### Crystals of two elements: density and volume per atom

The table below lists the density and volume per atom of 9 crystals of two elements, calculated with r2SCAN+D3(BJ)+SOC in the unnamed plane-wave code. The mean atomic mass requires no calculation. It is obtained from the formula of each crystal.

```
crystal             density (g/cm³)  mean atomic mass (u)  volume per atom (Å³)
PtGe2 (Pnnm)                 10.842                 113.4                  17.4
TaV2 (cubic Laves)           10.693                  94.3                  14.6
PtSn2 (Pnnm)                 10.487                 144.2                  22.8
Mo3B2 (P4/mbm)                9.153                  61.9                  11.2
Nb2C (Pnnm)                   7.917                  65.9                  13.8
PdSe2 (CdI2 type)             7.386                  88.1                  19.8
Ti3Al (Pmmn)                  4.346                  42.6                  16.3
ZnS (zinc blende)             4.198                  48.7                  19.3
BP (R-3m)                     2.997                  20.9                  11.6
```

- On the whole, the mean atomic mass is higher where the density is higher.
- Compared with PdSe2, Mo3B2 has the higher density (9.153 g/cm³ against 7.386 g/cm³) and nevertheless the lower mean atomic mass (61.9 u against 88.1 u), contrary to the tendency.
- Since density is the mean atomic mass divided by the volume per atom, heavier atoms can be offset by a larger volume. This is the case for PdSe2, whose volume per atom of 19.8 Å³ exceeds the 11.2 Å³ of Mo3B2, so that PdSe2 is the less dense crystal.